The table lists transverse speed of sound and formation energy for 15 crystals of space group Pm, all calculated with PET-OMat-S in UPET 0.3.1.

\begin{tabular}{lrr}
\hline
crystal & transverse speed of sound (km/s) & formation energy (eV/atom) \\
\hline
AgAuPdSn & 1.27 & -0.2250 \\
Ni3Pt3SiGe2 & 1.80 & -0.4214 \\
Co2Cu3IrWMo & 2.30 & 0.1382 \\
Ni2PtRuSi2Ge2 & 2.49 & -0.4077 \\
Ga3In3SbAsP4 & 2.62 & -0.2321 \\
Ga3InAs2N2 & 2.65 & -0.1057 \\
PtIrSi2 & 2.67 & -0.7205 \\
Co2Ni2SiGe3 & 2.74 & -0.3191 \\
MnAl5Co2CuPt & 2.78 & -0.5245 \\
ZrNi2PdSi4 & 2.88 & -0.4634 \\
ZrHf4Ti2IrSi8 & 3.00 & -0.7148 \\
TaW5N6 & 3.06 & -0.3799 \\
Ni3RuSi4 & 3.73 & -0.5145 \\
Ti3CoSi4 & 3.91 & -0.5676 \\
ZrTi3Si3Ge & 3.93 & -0.7430 \\
\hline
\end{tabular}

Where the formation energy is higher, the transverse speed of sound tends to be lower. Against the trend, TaW5N6 has a transverse speed of sound of 3.06 km/s, higher than the 2.67 km/s of PtIrSi2, even though its formation energy of -0.3799 eV/atom is higher than the -0.7205 eV/atom of PtIrSi2.

Calculations of this kind say nothing about whether each crystal can actually be made, and some of them are known only on paper.